**Tin-doped crystals: maximum gap near the Fermi level, change in volume per atom and distance to the site's neighbours**

The table gives calculated maximum gap near the Fermi level, change in volume per atom and distance to the site's neighbours for 12 tin-doped crystals. The calculations were done in the unnamed code at the r2SCAN level.

| crystal | crystal structure | defect | max. gap near the Fermi level (eV) | change in volume (%) | mean distance to neighbours (Å) |
|---|---|---|---|---|---|
| ZnAg2GeSe4 | I-4 | Sn-doped, cell of 40 atoms | 0.6 | 1.222 | 2.5535 |
| Mg2SiO4 | spinel | Sn-doped, cell of 56 atoms | 4.8 | 2.552 | 1.9481 |
| ZrO2 | Pca2_1 | Sn-doped, cell of 24 atoms | 4.3 | 0.418 | 2.1627 |
| Na3VO4 | I-42m | Sn-doped, cell of 32 atoms | 3.8 | 3.042 | 1.9539 |
| PbTiO3 | P4mm | Sn-doped, cell of 40 atoms | 1.7 | 0.451 | 2.6111 |
| Sc2Se3 | R-3 | Sn-doped, cell of 40 atoms | 0.6 | 0.736 | 2.8106 |
| YGaO3 | Pnma | Sn-doped, cell of 40 atoms | 4.1 | 3.465 | 2.1211 |
| Li2PNO2 | Cmc2_1 | Sn-doped, cell of 36 atoms | 4.2 | 6.074 | 1.9732 |
| AlInB2P4 | Amm2 | Sn-doped, cell of 32 atoms | 0.5 | 1.491 | 2.4769 |
| Rb3As5O9 | P31m | Sn-doped, cell of 34 atoms | 3.2 | 4.328 | 2.0787 |
| SiC | R3m | Sn-doped, cell of 40 atoms | 2.2 | 2.447 | 2.0733 |
| InS | Pnnm | Sn-doped, cell of 32 atoms | 1.0 | -0.958 | 2.6792 |

Looking at the change in volume per atom, the two ends are Sn-doped Li2PNO2 (6.074 %) and Sn-doped InS (-0.958 %). In general, the change in volume per atom goes down as the distance to the site's neighbours goes up, although not in every case. Sn-doped Rb3As5O9 and Sn-doped Mg2SiO4 depart from this pattern. The distance to the site's neighbours is larger for Sn-doped Rb3As5O9 (2.0787 Å) than for Sn-doped Mg2SiO4 (1.9481 Å), yet the change in volume per atom of Sn-doped Rb3As5O9, at 4.328 %, is larger than the 2.552 % found for Sn-doped Mg2SiO4. On average, the change in volume per atom is 2.904 % for the 7 crystals that contain oxygen and 0.988 % for the rest.